**Results for point defects in crystals that contain aluminium: distance to the site's neighbours and change in volume per atom**

This report covers 16 point defects in crystals that contain aluminium. For each of them I calculated the distance to the site's neighbours and change in volume per atom with PET-OMat-S in UPET 0.3.1, and the table gives the values.

```
crystal      crystal structure                      defect  mean distance to neighbours (Å)  change in volume (%)
ZrHfAl4C5                  R3m  Si-doped, cell of 33 atoms                             1.90                  −1.0
LaAlO3                    R-3c                     16.7% N                             1.96                   1.6
Al3Ga3P2N4                  Cm                     16.7% C                             1.96                  −3.3
AlGaO3                     R-3                    12.5% Zn                             2.10                   2.0
Ti4AlN3               P6_3/mmc                     5.56% O                             2.22                   0.2
MgAl2O4                 spinel   P-doped, cell of 56 atoms                             2.33                   2.8
Al5GaAs6                    Cm   S-doped, cell of 36 atoms                             2.50                  −0.3
AlIn3As4                 P-43m  Ti-doped, cell of 32 atoms                             2.52                  −0.9
LiAl2Pd                Heusler                    12.5% Ni                             2.56                  −1.3
YAlO3                       R3                     16.7% P                             2.63                   9.1
AlCo                 NiAs type                    5.56% In                             2.69                   1.8
AlIr                 CsCl type                    12.5% Pb                             2.74                   6.0
Al3Cu                     C2/m  Ga-doped, cell of 36 atoms                             2.81                   0.2
Al6Co3AgRu2              P-3m1                    5.56% Cd                             2.84                   1.6
NaAlGe                  P4/nmm                    12.5% Hf                             3.27                   0.2
SrAl2Ga2                  C2/m                    16.7% La                             3.46                  −0.8
```

In this table, the distance to the site's neighbours and the change in volume per atom show no clear connection. The 4 crystals that contain oxygen have a mean change in volume per atom of 3.9 %, while the others average 0.2 %.